**The minimum optical phonon frequency, mean nearest-neighbour distance and maximum zone-centre phonon frequency without LO shift of crystals of space group I-4m2**

For this report I calculated the minimum optical phonon frequency, mean nearest-neighbour distance and maximum zone-centre phonon frequency without LO shift of 18 crystals of space group I-4m2, using PET-OMAD-S in UPET, and the results are gathered in the table below. The mean atomic mass is fixed by the formula, so it is not one of the calculated results.

<table>
<tr><th>crystal</th><th>mean atomic mass (u)</th><th>min. optical phonon at Γ (cm⁻¹)</th><th>mean nearest-neighbour distance (Å)</th><th>max. phonon at Γ, no LO shift (cm⁻¹)</th></tr>
<tr><td>PbSb2Te4</td><td>137.3</td><td>−88.16</td><td>3.0287</td><td>118.1</td></tr>
<tr><td>RbCd2AsS</td><td>83.5</td><td>15.46</td><td>2.6518</td><td>314.6</td></tr>
<tr><td>AlIn2Sb2P</td><td>88.5</td><td>48.90</td><td>2.6227</td><td>321.2</td></tr>
<tr><td>In5Sb2P3</td><td>91.1</td><td>33.87</td><td>2.6190</td><td>295.3</td></tr>
<tr><td>Cd4SbBr2N</td><td>93.2</td><td>−189.47</td><td>2.5576</td><td>552.0</td></tr>
<tr><td>Ge2Pb3C</td><td>129.8</td><td>26.13</td><td>2.5485</td><td>388.1</td></tr>
<tr><td>AlSb2P3</td><td>60.6</td><td>−36.86</td><td>2.5042</td><td>416.4</td></tr>
<tr><td>GaIn4P5</td><td>68.4</td><td>53.86</td><td>2.4951</td><td>338.1</td></tr>
<tr><td>ZrSi4Ge5</td><td>56.7</td><td>38.45</td><td>2.4216</td><td>391.8</td></tr>
<tr><td>Si9Ge</td><td>32.5</td><td>87.87</td><td>2.3575</td><td>499.5</td></tr>
<tr><td>Y2H2C</td><td>38.4</td><td>141.61</td><td>2.2013</td><td>1456.2</td></tr>
<tr><td>La3Ta2N3O4</td><td>73.7</td><td>−40.98</td><td>2.1612</td><td>778.5</td></tr>
<tr><td>AlB2SbP2</td><td>38.7</td><td>135.85</td><td>2.1235</td><td>642.6</td></tr>
<tr><td>Lu2H2C</td><td>72.8</td><td>101.65</td><td>2.1077</td><td>1619.5</td></tr>
<tr><td>TaMoN</td><td>97.0</td><td>153.12</td><td>2.1012</td><td>635.3</td></tr>
<tr><td>InB2P3</td><td>38.2</td><td>97.74</td><td>2.0842</td><td>699.3</td></tr>
<tr><td>ScAl2Ga4SbN8</td><td>38.2</td><td>−51.36</td><td>1.9613</td><td>661.4</td></tr>
<tr><td>KNaPdH4</td><td>24.6</td><td>87.12</td><td>1.9389</td><td>1867.9</td></tr>
</table>

Looking at the mean nearest-neighbour distance, the two ends of the range are PbSb2Te4 at 3.0287 Å and KNaPdH4 at 1.9389 Å. Crystals whose mean nearest-neighbour distance is larger mostly turn out to have a lower maximum zone-centre phonon frequency without LO shift. Y2H2C and TaMoN are a case where the tendency fails, since Y2H2C has the larger mean nearest-neighbour distance (2.2013 Å compared with 2.1012 Å) but a maximum zone-centre phonon frequency without LO shift that is higher (1456.2 cm⁻¹ compared with 635.3 cm⁻¹). Although the mean nearest-neighbour distance of ScAl2Ga4SbN8 (1.9613 Å) is very close to that of KNaPdH4 (1.9389 Å), the maximum zone-centre phonon frequency without LO shift is quite different: 661.4 cm⁻¹ against 1867.9 cm⁻¹. It should be pointed out that the negative frequencies in the table are imaginary frequencies written with a minus sign. Their presence means the structure is not stable as it stands.